# Maximum atomic spin moment and volume per atom in crystals that contain fluorine

The table lists maximum atomic spin moment and volume per atom for 12 crystals that contain fluorine. All values were calculated with PBE+U in VASP.

```json
[
  {"crystal": "Cs2HfMn3F12", "structure": "R-3m", "max. spin moment of an atom (μB)": 4.67, "volume per atom (Å³)": 19.22},
  {"crystal": "KMnCrF6", "structure": "Imma", "max. spin moment of an atom (μB)": 4.67, "volume per atom (Å³)": 16.65},
  {"crystal": "BaFeAgF6", "structure": "P-31c", "max. spin moment of an atom (μB)": 4.43, "volume per atom (Å³)": 17.85},
  {"crystal": "CrCoAg2F7", "structure": "Imma", "max. spin moment of an atom (μB)": 2.94, "volume per atom (Å³)": 13.98},
  {"crystal": "Rb2VCrF8", "structure": "P2/c", "max. spin moment of an atom (μB)": 2.91, "volume per atom (Å³)": 16.09},
  {"crystal": "Cr2AlF9", "structure": "Cmcm", "max. spin moment of an atom (μB)": 2.89, "volume per atom (Å³)": 14.17},
  {"crystal": "KBe3CoF9", "structure": "P-6c2", "max. spin moment of an atom (μB)": 2.82, "volume per atom (Å³)": 13.50},
  {"crystal": "NaCo3F7", "structure": "C2/c", "max. spin moment of an atom (μB)": 2.81, "volume per atom (Å³)": 12.68},
  {"crystal": "Ca2CoF6", "structure": "Cmce", "max. spin moment of an atom (μB)": 2.80, "volume per atom (Å³)": 13.32},
  {"crystal": "K2MgCoF6", "structure": "P4/mmm", "max. spin moment of an atom (μB)": 2.76, "volume per atom (Å³)": 13.58},
  {"crystal": "VMoO3F2", "structure": "Cmcm", "max. spin moment of an atom (μB)": 2.59, "volume per atom (Å³)": 13.53},
  {"crystal": "LiTl2NiF6", "structure": "Fm-3m", "max. spin moment of an atom (μB)": 1.84, "volume per atom (Å³)": 13.31}
]
```

There is a tendency here. Crystals with a larger maximum atomic spin moment mostly show a larger volume per atom too. Take NaCo3F7 and VMoO3F2. NaCo3F7 has the larger maximum atomic spin moment, 2.81 μB against 2.59 μB. But its volume per atom is smaller, 12.68 Å³ against 13.53 Å³.

Of all the crystals here, Cs2HfMn3F12 has the largest volume per atom. Its value is 19.22 Å³. The smallest volume per atom is that of NaCo3F7, 12.68 Å³. Of the crystals listed, 5 contain cobalt. On average their volume per atom is 13.41 Å³, against 15.83 Å³ for the rest.